Change in volume per atom, density of states near the Fermi level and distance to the site's neighbours for a set of hafnium-doped crystals

All entries are calculated values: the change in volume per atom, density of states near the Fermi level and distance to the site's neighbours of 10 hafnium-doped crystals, computed with r2SCAN using the unnamed plane-wave code.

```
crystal      crystal structure                      defect  change in volume (%)  DOS within 0.4 eV of the Fermi level (states/eV per atom)  mean distance to neighbours (Å)
SrCa5                     C2/m  Hf-doped, cell of 36 atoms                  −3.2                                                      1.172                            3.759
Ti3In                 P6_3/mmc  Hf-doped, cell of 24 atoms                   1.2                                                      1.108                            2.979
Ta2NbWMo2                 Cmm2  Hf-doped, cell of 24 atoms                   0.7                                                      0.730                            2.822
Ti3Co2NiSi3               Amm2  Hf-doped, cell of 36 atoms                   1.0                                                      0.649                            2.845
PaPt3                 P6_3/mmc  Hf-doped, cell of 24 atoms                  −1.7                                                      0.459                            2.895
YSi2                  I4_1/amd  Hf-doped, cell of 30 atoms                  −1.5                                                      0.399                            3.004
ZrTi2N3                 I4/mmm  Hf-doped, cell of 30 atoms                   1.4                                                      0.391                            2.214
TiNb2N3                   Cmcm  Hf-doped, cell of 24 atoms                   1.7                                                      0.363                            2.223
Au5Sn                      R32  Hf-doped, cell of 24 atoms                   1.0                                                      0.323                            2.950
ThB6                     Pm-3m  Hf-doped, cell of 28 atoms                   0.0                                                      0.230                            3.090
```

A larger change in volume per atom is, for most entries, accompanied by a smaller distance to the site's neighbours. Compared with Hf-doped Ta2NbWMo2, Hf-doped Ti3In combines a larger change in volume per atom (1.2 % versus 0.7 %) with a larger distance to the site's neighbours (2.979 Å versus 2.822 Å), contrary to the tendency stated above. The tendency is also not followed by Hf-doped ThB6 relative to Hf-doped PaPt3. The change in volume per atom is larger for Hf-doped ThB6 (0.0 %) than for Hf-doped PaPt3 (−1.7 %), whereas the distance to the site's neighbours is larger for Hf-doped ThB6 (3.090 Å) than for Hf-doped PaPt3 (2.895 Å). Separating the 4 crystals that contain titanium from the others gives mean distances to the site's neighbours of 2.565 Å and 3.087 Å, respectively. Hf-doped SrCa5 and Hf-doped ZrTi2N3 mark the two ends of the distance to the site's neighbours range, at 3.759 Å and 2.214 Å respectively.